Calculations with MACE-MPA-0 in MACE 0.3.16 were carried out for 9 crystals of space group P3, and the resulting mean nearest-neighbour distance and maximum zone-centre phonon frequency without LO shift are tabulated below.

```
crystal	mean nearest-neighbour distance (Å)	max. phonon at Γ, no LO shift (cm⁻¹)
Tl2SnBiAsS6	2.58	326.17
Si2GeSnTe8	2.58	277.78
K4VSbO6	2.15	805.07
Ba2ScAl3O8	1.94	931.00
Ba2Al3FeO8	1.94	907.26
Li2MgPbAsPO8	1.80	976.63
Si2GeSnO8	1.69	1114.60
HfSi2GeO8	1.67	1098.08
Na2PClO8	1.62	1098.41
```

Crystals with a larger mean nearest-neighbour distance tend to have a lower maximum zone-centre phonon frequency without LO shift. An exception is Si2GeSnO8: its mean nearest-neighbour distance is larger than that of HfSi2GeO8 (1.69 Å against 1.67 Å), yet its maximum zone-centre phonon frequency without LO shift is higher (1114.60 cm⁻¹ against 1098.08 cm⁻¹). Some of these crystals are hypothetical, and calculations of this kind do not show whether all of them can be made.